**Computed volume per atom and effective electron mass for crystals that contain oxygen**

This memo reports the volume per atom and effective electron mass of 13 crystals that contain oxygen. All values were calculated with PBEsol using VASP.

| crystal | structure | volume per atom (Å³) | electron mass (mₑ) |
|---|---|---|---|
| Mg3Zn4CdO8 | R-3m | 10.1 | 0.224 |
| AlGaHgO4 | R3m | 11.4 | 0.182 |
| SrLi2TaNbO7 | P4/nmm | 11.7 | 0.422 |
| LaLuAl2O6 | P-3m1 | 12.3 | 0.382 |
| TiGe2SnO6 | P4mm | 12.8 | 0.474 |
| Ca3Sn2O7 | Cmcm | 13.1 | 0.420 |
| InCuO2 | R-3m | 13.7 | 0.493 |
| MgV2ZnO6 | Amm2 | 13.9 | 1.830 |
| Cd2SiH2O5 | Imm2 | 13.9 | 0.391 |
| BaCaZrHfO6 | F-43m | 14.0 | 0.489 |
| Ce2CdHgO6 | R32 | 15.1 | 2.329 |
| Cs2CdS2O6 | R-3m | 17.4 | 0.574 |
| KCrAs2O7 | C2 | 17.7 | 0.713 |

In general, crystals with a larger effective electron mass also have a larger volume per atom, although the relation is not strict. One exception is TiGe2SnO6, compared with Cd2SiH2O5. Although the effective electron mass of TiGe2SnO6 is larger (0.474 mₑ against 0.391 mₑ), its volume per atom (12.8 Å³) is smaller than that of Cd2SiH2O5 (13.9 Å³). The largest volume per atom in the table belongs to KCrAs2O7 (17.7 Å³). The smallest belongs to Mg3Zn4CdO8 (10.1 Å³).